Results for crystals that contain zinc, volume per atom, density and formation energy

For 6 crystals that contain zinc, volume per atom, density and formation energy were computed with PBEsol, using GPAW 26.7.0, and are collected below. The mean atomic mass follows from the formula alone and is not an output of the runs.

| crystal | structure | volume per atom (Å³) | mean atomic mass (u) | density (g/cm³) | formation energy (eV/atom) |
|---|---|---|---|---|---|
| Sc2Zn2CdPd | Amm2 | 17.369 | 73 | 7.00 | −0.4678 |
| Hf4ZnAl6Ag | C2/m | 16.912 | 87 | 8.58 | −0.4224 |
| ZnAu | CsCl type | 15.393 | 131 | 14.15 | −0.2339 |
| ZnSiSbP | I2_12_12_1 | 22.572 | 62 | 4.53 | −0.0664 |
| Zn3P2 | Pn-3m | 17.741 | 52 | 4.83 | 0.0050 |
| Zn3BiP | Pmm2 | 21.461 | 87 | 6.75 | 0.0803 |

- At the top of the range sits ZnSiSbP, with a volume per atom of 22.572 Å³. ZnAu is at the bottom with 15.393 Å³.
- Sorting by volume per atom roughly reverses the order by density, with a larger volume per atom usually meaning a lower density.
- An exception is Zn3BiP against Zn3P2. Its volume per atom is larger (21.461 Å³ against 17.741 Å³), yet its density is higher (6.75 g/cm³ against 4.83 g/cm³).
- Zn3BiP is denser than Zn3P2 even though its volume per atom is larger. The reason is that its atoms are heavier on average, 87 u against 52 u, and density is mean atomic mass over volume per atom.
- The 3 crystals that contain phosphorus have a mean volume per atom of 20.591 Å³, against 16.558 Å³ for the rest.

Not all of these crystals are known to be makeable, and calculations like these cannot tell. Some are paper crystals only.